## Calculated values for crystals that contain nickel, density and volume per atom

For 11 crystals that contain nickel we calculated the density and volume per atom with SevenNet-l3i5, using SevenNet 0.13.0. The results are collected in the table below. Do not count the mean atomic mass among the computed results. It is fixed by the formula.

```
crystal	density (g/cm³)	mean atomic mass (u)	volume per atom (Å³)
Ni3PtGe4 (Pm)	9.50	83	14.5
AlNi2Cu3AgSn (Pmm2)	8.47	70	13.8
HfNi2 (cubic Laves)	11.91	99	13.8
Ni3Sn (Pmmn)	9.47	74	12.9
Al5Co2NiCu2 (P4mm)	5.79	44	12.6
Co2NiSiGe (P-6m2)	7.45	55	12.4
Co3Ni2Ag (P-3m1)	9.26	67	12.0
FeCoNi2 (F-43m)	8.79	58	11.0
FeCoNi (P3m1)	8.82	58	10.9
Ni3TeO6 (R3)	6.18	40	10.7
CoNi (R-3m)	9.10	59	10.7
```

In most rows, a higher mean atomic mass is paired with a larger volume per atom. Treat this as a tendency, not a rule. A counterexample: CoNi (mean atomic mass 59 u, volume per atom 10.7 Å³) and Al5Co2NiCu2 (mean atomic mass 44 u, volume per atom 12.6 Å³). The mean atomic mass of CoNi is higher, yet its volume per atom is smaller. Group the rows into the 6 crystals that contain cobalt and the rest. The first group has a mean volume per atom of 11.6 Å³, the second a mean of 13.1 Å³.